Here we have 9 crystals of space group Ia-3, and the table gives their mean nearest-neighbour distance and density as we calculate them with SevenNet-l3i5 in SevenNet 0.13.0. We work out the mean atomic mass from the formula, so it isn't a result of the calculations.

| crystal | mean atomic mass (u) | mean nearest-neighbour distance (Å) | density (g/cm³) |
|---|---|---|---|
| La2O3 | 65.2 | 2.427 | 5.838 |
| Al2O3 | 20.4 | 1.877 | 3.743 |
| Y2O3 | 45.2 | 2.273 | 4.893 |
| Lu2O3 | 79.6 | 2.199 | 9.496 |
| In2O3 | 55.5 | 2.169 | 6.751 |
| Ge | 72.6 | 2.481 | 5.483 |
| Sn | 118.7 | 2.879 | 6.068 |
| C | 12.0 | 1.456 | 3.556 |
| Si | 28.1 | 2.331 | 2.528 |

The mean nearest-neighbour distance runs from 1.456 Å for C up to 2.879 Å for Sn. Mean nearest-neighbour distance and mean atomic mass tend to move together here: a larger mean nearest-neighbour distance usually comes with a higher mean atomic mass. Take La2O3 and Lu2O3. The mean nearest-neighbour distance of La2O3 is larger, 2.427 Å against 2.199 Å, but its mean atomic mass, 65.2 u, is lower than that of Lu2O3, 79.6 u.